# Densities of states near the Fermi level in a set of crystals of space group P6_3/mmc

The densities of states near the Fermi level shown here for 8 crystals of space group P6_3/mmc were obtained by calculation, with rSCAN as the method and GPAW 26.7.0 as the program. Before these calculations, the structures had been relaxed with a different method, r2SCAN. The mean atomic mass in the table is taken from the formula rather than from the calculations.

```
crystal	DOS within 0.2 eV of the Fermi level (states/eV per atom)	mean atomic mass (u)
Hf2TlC	0.23	143
KSnP	0.55	63
Zr2InB	0.58	77
Cu3Sn	0.25	77
HfC	0.07	95
Zr3Al	0.79	75
Sn	0.03	119
Ti3C2	0.32	34
```

Of all the crystals listed, Zr3Al has the highest density of states near the Fermi level (0.79 states/eV per atom) and Sn the lowest (0.03 states/eV per atom). There is an inverse tendency here: a higher density of states near the Fermi level usually comes with a lower mean atomic mass.

One exception is Zr2InB compared with Ti3C2. Although the density of states near the Fermi level of Zr2InB is higher, at 0.58 states/eV per atom against 0.32 states/eV per atom, its mean atomic mass of 77 u is higher than the 34 u of Ti3C2. If we separate out the 3 crystals that contain carbon, their mean density of states near the Fermi level is 0.21 states/eV per atom, against 0.44 states/eV per atom for the rest.